## Table: elastic constant C44, transverse speed of sound and density of crystals of three elements

Below are 8 crystals of three elements. For each one, the table gives elastic constant C44, transverse speed of sound and density. The values come from PBEsol calculations in the unnamed code.

| crystal | C44 (GPa) | transverse speed of sound (km/s) | density (g/cm³) |
|---|---|---|---|
| AlInIr6 (P4/mmm) | 148.00 | 2.4 | 18.418 |
| Al3RhIr2 (P4/mmm) | 131.31 | 3.2 | 11.849 |
| ScTl3C3 (P6_3/mmc) | 40.23 | 2.1 | 9.894 |
| TiIn3C3 (P6_3/mmc) | 28.27 | 2.3 | 6.774 |
| Y2CuO4 (I4/mmm) | 29.64 | 3.3 | 6.001 |
| KDyTe2 (R-3m) | 19.50 | 1.7 | 5.510 |
| KGdTe2 (R-3m) | 19.54 | 1.8 | 5.377 |
| Sc2AlN3 (I4/mmm) | 183.20 | 6.3 | 4.253 |

Compare transverse speed of sound and elastic constant C44. In most cases, the crystal with the higher transverse speed of sound also has the higher elastic constant C44. Y2CuO4 and AlInIr6 are one exception. The transverse speed of sound of Y2CuO4 is higher (3.3 km/s against 2.4 km/s). But its elastic constant C44 is lower (29.64 GPa against 148.00 GPa). Group the crystals. 3 of them contain aluminium, with a mean elastic constant C44 of 154.17 GPa. The others give a mean of 27.44 GPa.